# Crystals of space group P4/mmm: calculated mean nearest-neighbour distance, elastic constant C13 and density

Gathered in the table are 9 crystals of space group P4/mmm, together with their mean nearest-neighbour distance, elastic constant C13 and density as calculated with the chgnet package using CHGNet 0.3.0.

```
crystal    mean nearest-neighbour distance (Å)  C13 (GPa)  density (g/cm³)
Ta3Mo                                    2.839        176             15.1
LaHf2CuO6                                2.201        132              8.0
La2ScAlO6                                2.087        124              6.0
Sr2HfMnO6                                2.124         72              6.4
Ba2NbBiO6                                2.281         62              6.8
SrCuO2                                   2.137         51              5.6
WMoO6                                    1.925         49              5.4
SrCdO2                                   2.331         31              6.0
CaCdO2                                   2.283         14              5.2
```

CaCdO2 has the lowest elastic constant C13 in the table, 14 GPa, whereas that of Ta3Mo, 176 GPa, is the highest. The data suggest that the elastic constant C13 is generally higher in crystals whose density is higher. A counterexample is provided by Ba2NbBiO6, whose density is higher than that of La2ScAlO6 (6.8 g/cm³ against 6.0 g/cm³) while its elastic constant C13 is lower (62 GPa against 124 GPa). It should be kept in mind that such calculations cannot establish whether every one of these crystals can actually be made, and some are known only on paper.